Calculations with VASP at the r2SCAN level have now been completed for 11 crystals of space group R-3m, and the table gives their formation energy, density and volume per atom.

```
crystal     formation energy (eV/atom)  density (g/cm³)  volume per atom (Å³)
BaPbF4                         -3.3958             6.33                18.399
K3NaCuCl6                      -1.7303             2.24                28.076
Ti4C3O                         -1.5265             4.98                10.154
Mg2TeSe                        -1.1868             4.55                23.276
TaNb3P4                        -0.6445             7.48                16.192
Sc4Zn2CuIr                     -0.5913             6.68                17.601
Co3Ru2Si10                     -0.3536             5.44                13.417
Sb3As                           0.0142             6.19                29.527
ZrHf                            0.0806             9.82                22.814
Nb2Cr3Mo                        0.1683             8.31                14.570
GaBi                            0.2922             8.76                26.418
```

As a rule, a higher formation energy goes along with a higher density in this table. The trend does not hold for Mg2TeSe and BaPbF4. Although Mg2TeSe has the higher formation energy (-1.1868 eV/atom against -3.3958 eV/atom), its density is lower: 4.55 g/cm³ against 6.33 g/cm³.

One more exception appears for Sb3As and TaNb3P4. Even though Sb3As has the higher formation energy, 0.0142 eV/atom versus -0.6445 eV/atom for TaNb3P4, the density of Sb3As is lower, with 6.19 g/cm³ versus 7.48 g/cm³. The highest density in the table belongs to ZrHf, at 9.82 g/cm³, and the lowest to K3NaCuCl6, at 2.24 g/cm³.